# Crystals of space group I-4m2: mean nearest-neighbour distance and density

Below you'll find 9 crystals of space group I-4m2 with their mean nearest-neighbour distance and density. These are calculated values. The method was SevenNet-l3i5, run in SevenNet 0.13.0.

\begin{tabular}{lrr}
\hline
crystal & mean nearest-neighbour distance (Å) & density (g/cm³) \\
\hline
BaReBi2 & 3.0636 & 9.8 \\
TaAl2Ni & 2.6686 & 8.3 \\
Cd5Te4Se & 2.8207 & 5.5 \\
AlGa4N5 & 1.9491 & 5.4 \\
LiLaNb2O7 & 2.0409 & 4.7 \\
Al2GaSb3 & 2.6897 & 4.5 \\
Al3In2As5 & 2.5366 & 4.4 \\
ZrTiO4 & 2.0031 & 4.2 \\
Na5SrCaP3 & 3.0402 & 2.1 \\
\hline
\end{tabular}

There is no clear link between density and mean nearest-neighbour distance among these crystals. The density hardly differs between Cd5Te4Se and AlGa4N5 (5.5 g/cm³ and 5.4 g/cm³). The mean nearest-neighbour distance does: 2.8207 Å for Cd5Te4Se, 1.9491 Å for AlGa4N5. The density of BaReBi2 is the highest here, 9.8 g/cm³. The density of Na5SrCaP3 is the lowest, 2.1 g/cm³.